### Formation energy and lattice parameter a for a set of crystals of space group Pmm2 that contain phosphorus

The following table collects calculated values of the formation energy and lattice parameter a for 7 crystals of space group Pmm2 that contain phosphorus. Each value was obtained with SevenNet-0, as implemented in SevenNet 0.13.0.

```json
[
  {"crystal": "Ga2In2SbAsP2", "formation energy (eV/atom)": -0.2244, "a (Å)": 4.1092},
  {"crystal": "AlInAsP", "formation energy (eV/atom)": -0.3908, "a (Å)": 4.0947},
  {"crystal": "Ga2SbP", "formation energy (eV/atom)": -0.2349, "a (Å)": 4.0845},
  {"crystal": "AlBiAsP", "formation energy (eV/atom)": -0.1665, "a (Å)": 4.0474},
  {"crystal": "ScAlAsP", "formation energy (eV/atom)": -0.7085, "a (Å)": 3.9523},
  {"crystal": "TaNbAsP", "formation energy (eV/atom)": -0.7363, "a (Å)": 3.3631},
  {"crystal": "TaNbP2", "formation energy (eV/atom)": -0.9248, "a (Å)": 3.3353}
]
```

Where the formation energy is higher, the lattice parameter a is mostly larger too. AlBiAsP and AlInAsP run against this tendency. AlBiAsP has the higher formation energy (-0.1665 eV/atom against -0.3908 eV/atom), yet its lattice parameter a is smaller (4.0474 Å against 4.0947 Å). The 3 crystals that contain aluminium have a mean lattice parameter a of 4.0315 Å. For the others, the mean is 3.7230 Å.